# Table of volume per atom and minimum direct gap, crystals of space group R-3m that contain oxygen

Calculations with r2SCAN+D4 in VASP were carried out for 7 crystals of space group R-3m that contain oxygen. The table gives the resulting volume per atom and minimum direct gap. The mean atomic mass listed in the table is not a calculated result. It follows directly from the chemical formula.

| crystal | volume per atom (Å³) | minimum direct gap (eV) | mean atomic mass (u) |
|---|---|---|---|
| GaAgO2 | 11.899 | 2.343 | 52.40 |
| Tl2O | 23.083 | 0.933 | 141.59 |
| MgZnO2 | 9.427 | 3.764 | 30.42 |
| LiAlO2 | 7.910 | 7.732 | 16.48 |
| Zn2GaIn3O8 | 12.087 | 2.097 | 48.07 |
| InAgO2 | 14.675 | 1.519 | 63.67 |
| AgBiO2 | 18.224 | 2.340 | 87.21 |

A larger minimum direct gap generally goes together with a smaller volume per atom in this table. Comparing AgBiO2 with Zn2GaIn3O8 gives a counterexample. The minimum direct gap is larger for AgBiO2 (2.340 eV against 2.097 eV), while the volume per atom is larger (18.224 Å³ against 12.087 Å³). LiAlO2 shows the largest minimum direct gap, 7.732 eV, whereas Tl2O shows the smallest, 0.933 eV.